The table lists the substitution energy, distance to the site's neighbours and change in volume per atom of 18 silver-doped crystals, calculated with PET-OMat-S in UPET.

```
crystal     crystal structure                                                               defect  substitution energy (eV)  mean distance to neighbours (Å)  change in volume (%)
Cu2ZnSnS4                 I-4                                           Ag-doped, cell of 32 atoms                     1.387                             2.50                   1.0
GaPt5P                 P4/mmm                                           Ag-doped, cell of 28 atoms                     1.671                             2.86                   0.7
LiRh2As               Heusler                                           Ag-doped, cell of 32 atoms                     1.771                             2.63                   1.6
CuAu4                    R-3m                                           Ag-doped, cell of 35 atoms                    -0.208                             2.93                   0.0
MnAl2FeRh4             P4/mmm                                           Ag-doped, cell of 32 atoms                     1.555                             2.66                   0.9
MgF2                   rutile  Ag-doped, +1.5% biaxial strain in the (001) plane, cell of 24 atoms                     7.627                             2.23                   3.2
MnNi9Pt2                 Cmmm                                           Ag-doped, cell of 24 atoms                     1.073                             2.60                   0.5
Zr3Au                   Pm-3n                                           Ag-doped, cell of 32 atoms                     1.312                             3.11                   0.2
Pt                        fcc                                           Ag-doped, cell of 27 atoms                     0.123                             2.81                   0.3
MnB2                   P6/mmm                                           Ag-doped, cell of 24 atoms                     4.769                             2.41                   7.1
ZnBeO2                  I-42d                                           Ag-doped, cell of 40 atoms                     3.464                             2.23                   1.5
Mg3CdO4                  Amm2                                           Ag-doped, cell of 32 atoms                     2.646                             2.24                  -0.2
MgSe              zinc blende                                           Ag-doped, cell of 54 atoms                     2.497                             2.67                   0.3
MgZn2Cd2O5                R3m                                           Ag-doped, cell of 30 atoms                     2.590                             2.25                  -0.6
LiZn3CdPt3              P-4m2                                           Ag-doped, cell of 32 atoms                     1.284                             2.80                   1.2
AlCu                   P4/mmm  Ag-doped, +1.5% biaxial strain in the (001) plane, cell of 32 atoms                     0.586                             2.83                   2.0
LiCdPt6                P4/mmm                                           Ag-doped, cell of 32 atoms                     0.773                             2.83                  -0.4
GeTe                      R3m                                           Ag-doped, cell of 32 atoms                     0.078                             3.08                  -0.4
```

- A larger distance to the site's neighbours generally goes with a lower substitution energy in this set.
- Ag-doped GaPt5P and Ag-doped MnNi9Pt2 depart from this tendency. Ag-doped GaPt5P has the larger distance to the site's neighbours (2.86 Å against 2.60 Å), yet its substitution energy (1.671 eV) is higher than that of Ag-doped MnNi9Pt2 (1.073 eV).
- Ag-doped MgF2 (2.23 Å) and Ag-doped MgZn2Cd2O5 (2.25 Å) are nearly matched in distance to the site's neighbours. Their substitution energy, by contrast, is 7.627 eV and 2.590 eV, respectively.
- Averaged over the 3 crystals that contain oxygen, the distance to the site's neighbours is 2.24 Å. For the remaining crystals, the mean is 2.73 Å.

Only neutral defects are treated, and their energies are referenced to the pure elements, with which atoms are exchanged.